### Computed electron affinity, band gap and ionisation energy of single layers

We report the electron affinity, band gap and ionisation energy of 7 single layers. Each value was calculated with PBE0@PBE, as implemented in GPAW. Prior to these calculations, the structures were relaxed with r2SCAN+rVV10.

```json
[
  {"crystal": "Ge2Sb2S5", "electron affinity (eV)": 4.48, "band gap (eV)": 1.5, "ionisation energy (eV)": 5.99},
  {"crystal": "Ge2Bi2Se5", "electron affinity (eV)": 4.43, "band gap (eV)": 1.6, "ionisation energy (eV)": 6.02},
  {"crystal": "WTe2", "electron affinity (eV)": 3.01, "band gap (eV)": 2.2, "ionisation energy (eV)": 5.24},
  {"crystal": "GeH", "electron affinity (eV)": 2.83, "band gap (eV)": 2.7, "ionisation energy (eV)": 5.54},
  {"crystal": "SnO", "electron affinity (eV)": 2.30, "band gap (eV)": 4.1, "ionisation energy (eV)": 6.37},
  {"crystal": "MoO3", "electron affinity (eV)": 5.87, "band gap (eV)": 4.1, "ionisation energy (eV)": 9.97},
  {"crystal": "CdI2", "electron affinity (eV)": 3.21, "band gap (eV)": 4.1, "ionisation energy (eV)": 7.31}
]
```

- The ionisation energy mostly increases together with the band gap.
- The trend does not hold for WTe2 and Ge2Sb2S5. Although the band gap of WTe2 is larger (2.2 eV compared with 1.5 eV), its ionisation energy is lower, at 5.24 eV against 5.99 eV.
- The ionisation energy spans from 5.24 eV for WTe2 to 9.97 eV for MoO3.